# Computed density and lattice parameter a for crystals of space group F-43m that contain germanium

Below are the calculated density and lattice parameter a of 10 crystals of space group F-43m that contain germanium. All values come from PBE calculations in VASP 6.6.1.

| crystal | density (g/cm³) | a (Å) |
|---|---|---|
| Ti2Ge | 2.903 | 9.168 |
| Ge6N | 4.104 | 8.996 |
| Ga2GeO5 | 3.554 | 8.172 |
| GeCl5 | 3.118 | 8.105 |
| BaGeP4 | 4.168 | 8.103 |
| Ge5As | 6.020 | 7.848 |
| SiGe5 | 5.455 | 7.810 |
| ZrHfGe4 | 8.225 | 7.677 |
| Ge2Sb | 5.821 | 6.728 |
| PdGeF4 | 5.982 | 6.567 |

Of the crystals listed, Ti2Ge has the largest lattice parameter a (9.168 Å) and PdGeF4 the smallest (6.567 Å). Crystals with a larger lattice parameter a mostly have a lower density. Ge6N and GeCl5 run against this tendency. The lattice parameter a is 8.996 Å for Ge6N and 8.105 Å for GeCl5, but the density of Ge6N, 4.104 g/cm³, is higher than that of GeCl5, 3.118 g/cm³.